Using SIESTA 5.4.2 and the PBE+D3 method, we computed the ionisation energy, band gap and surface energy for 7 films with (010) faces, and the table gathers them in one place.

```
crystal         crystal structure    film  ionisation energy (eV)  band gap (eV)  surface energy (J/m²)
ZnHg2Te3(010)                Imm2  13.8 Å                   4.958          0.918                  0.343
SnSiO4(010)                  Cmmm   6.4 Å                   7.540          1.302                  1.200
BaSnS2(010)                P2_1/c   6.0 Å                   3.704          1.979                  0.360
Cd4SeS3(010)                   Cm   6.4 Å                   5.885          2.111                  0.555
CaHgF4(010)                  Cmmm  11.1 Å                   7.105          2.242                  0.602
LaSbO4(010)                  Pbcn  12.9 Å                   5.085          2.261                  1.188
Mg2Zn3Te5(010)                R3m   8.7 Å                   5.546          2.300                  0.410
```

Of all the crystals in the table, SnSiO4(010) has the highest ionisation energy, at 7.540 eV, and BaSnS2(010) has the lowest, at 3.704 eV. Crystals with a higher surface energy tend to have a higher ionisation energy as well.

One exception is LaSbO4(010). Its surface energy of 1.188 J/m² is higher than the 0.555 J/m² of Cd4SeS3(010), but its ionisation energy, at 5.085 eV, is lower than that of Cd4SeS3(010), at 5.885 eV. SnSiO4(010) and LaSbO4(010) are a near match in surface energy (1.200 J/m² and 1.188 J/m²) but not in ionisation energy, which is 7.540 eV for SnSiO4(010) and 5.085 eV for LaSbO4(010).